Density of states at the Fermi level and formation energy in a set of crystals that contain cobalt

The table covers 12 crystals that contain cobalt. Its columns give the density of states at the Fermi level and formation energy, computed with PBEsol in VASP.

```
crystal       structure  DOS at the Fermi level (states/eV per atom)  formation energy (eV/atom)
MnFeCo6          P4/mmm                                         1.70                       0.053
Co3Se4             C2/m                                         0.77                      −0.342
FeCo3        Cu3Au type                                         1.07                       0.026
Zr3Co3SiGe2         P-6                                         0.75                      −0.772
Al4CoNi3             R3                                         0.68                      −0.590
Mn4Co4CO         P4/mmm                                         1.05                      −0.048
CoSi2          fluorite                                         0.34                      −0.585
Co3Ni3Mo2          Pmmm                                         1.21                      −0.011
CoNi3Ge4             R3                                         0.59                      −0.251
HfCoPtSi2         I-4m2                                         0.54                      −0.822
FeCo3B4              Pm                                         0.40                      −0.455
CoAsO3             P4mm                                         0.51                      −0.808
```

The density of states at the Fermi level ranges from 0.34 states/eV per atom for CoSi2 to 1.70 states/eV per atom for MnFeCo6. Here density of states at the Fermi level and formation energy mostly rise together. A higher density of states at the Fermi level usually comes with a higher formation energy. Compare Zr3Co3SiGe2 and FeCo3B4. Zr3Co3SiGe2 has the higher density of states at the Fermi level, 0.75 states/eV per atom against 0.40 states/eV per atom. But its formation energy, −0.772 eV/atom, is lower than the −0.455 eV/atom of FeCo3B4. The mean density of states at the Fermi level is 0.54 states/eV per atom for the 3 crystals that contain silicon, and 0.89 states/eV per atom for the rest.